**Summary of formation energy and band gap for crystals of space group I-4 that contain phosphorus**

The following table summarises formation energy and band gap for 10 crystals of space group I-4 that contain phosphorus. The values were computed in the unnamed code at the r2SCAN level. The mean atomic mass follows directly from the formula of each crystal and is not a calculated result.

| crystal | formation energy (eV/atom) | mean atomic mass (u) | band gap (eV) |
|---|---|---|---|
| Zn2GePbP4 | −0.176 | 66.8 | 0.64 |
| CaCdSn2P4 | −0.352 | 64.2 | 1.12 |
| CdGe2SnP4 | 0.055 | 62.5 | 0.00 |
| ZnCdGe2P4 | −0.217 | 55.9 | 1.36 |
| CdCuGe2P4 | −0.095 | 55.6 | 0.00 |
| Mg2VGaP4 | −0.435 | 36.6 | 0.25 |
| Zn2GaPN4 | −0.594 | 35.9 | 2.87 |
| Na2CuPS4 | −0.827 | 33.6 | 2.46 |
| Li2CuPS4 | −0.864 | 29.6 | 2.39 |
| GaPO4 | −2.306 | 27.4 | 5.57 |

Averaged over the 4 crystals that contain germanium, the band gap is 0.50 eV. For the remaining crystals the average is 2.44 eV. On the whole, the band gap is smaller where the formation energy is higher, although the tendency is not strict. One departure from this is found for ZnCdGe2P4 compared with Mg2VGaP4. The formation energy is higher for ZnCdGe2P4 (−0.217 eV/atom against −0.435 eV/atom), but the band gap is larger (1.36 eV against 0.25 eV).